Elastic constant C11, shear modulus, elastic constant C13 and volume per atom: values for crystals of space group P6/mmm

The following entries cover 8 crystals of space group P6/mmm. Their elastic constant C11, shear modulus, elastic constant C13 and volume per atom are calculated values, obtained with r2SCAN in VASP.

| crystal | C11 (GPa) | shear modulus (GPa) | C13 (GPa) | volume per atom (Å³) |
|---|---|---|---|---|
| ThLaAg4 | 123.7 | 23.7 | 51.8 | 23.7 |
| ScB2 | 510.6 | 202.6 | 66.0 | 10.1 |
| AlB2 | 600.5 | 130.6 | -2.6 | 8.4 |
| RhPb | 204.6 | 55.6 | 74.0 | 21.0 |
| CrB2 | 607.9 | 196.4 | 102.2 | 7.9 |
| ThRu3B2 | 420.4 | 109.2 | 144.8 | 13.5 |
| ScNbB4 | 617.8 | 244.9 | 107.9 | 9.5 |
| Zr | 171.5 | 51.2 | 46.5 | 23.1 |

At one end of the range stands ScNbB4, with an elastic constant C11 of 617.8 GPa. At the other stands ThLaAg4, with 123.7 GPa. There is a general tendency for the shear modulus to be higher in crystals with a higher elastic constant C11. The tendency does not hold for AlB2 and ScB2. With an elastic constant C11 of 600.5 GPa, AlB2 exceeds ScB2 (510.6 GPa), while its shear modulus of 130.6 GPa is lower than the 202.6 GPa of ScB2.